This table gives Debye temperature and minimum direct gap for 13 crystals with the zinc-blende structure, all values calculated with PBE in GPAW.

| crystal | elastic Debye temperature (K) | minimum direct gap (eV) |
|---|---|---|
| GaAs | 322.1 | 0.197 |
| CuBr | 178.2 | 0.413 |
| CdSe | 182.9 | 0.501 |
| ZrC | 351.7 | 0.518 |
| CdS | 221.4 | 1.037 |
| CuI | 176.2 | 1.079 |
| AlAs | 383.2 | 1.754 |
| YN | 338.3 | 2.202 |
| MgTe | 189.6 | 2.355 |
| GeC | 718.5 | 3.142 |
| BAs | 673.0 | 3.262 |
| MgS | 366.5 | 3.385 |
| SiC | 1143.1 | 4.527 |

- Crystals with a larger minimum direct gap generally have a higher Debye temperature.
- CuI departs from this: its minimum direct gap is larger than that of GaAs (1.079 eV against 0.197 eV), yet its Debye temperature is lower (176.2 K against 322.1 K).
- MgTe and ZrC also depart from the tendency: MgTe has the larger minimum direct gap (2.355 eV against 0.518 eV), yet its Debye temperature is lower (189.6 K against 351.7 K).
- The series BAs 673.0 K, AlAs 383.2 K, GaAs 322.1 K, differing by one element down a group, shows a Debye temperature falling at every step.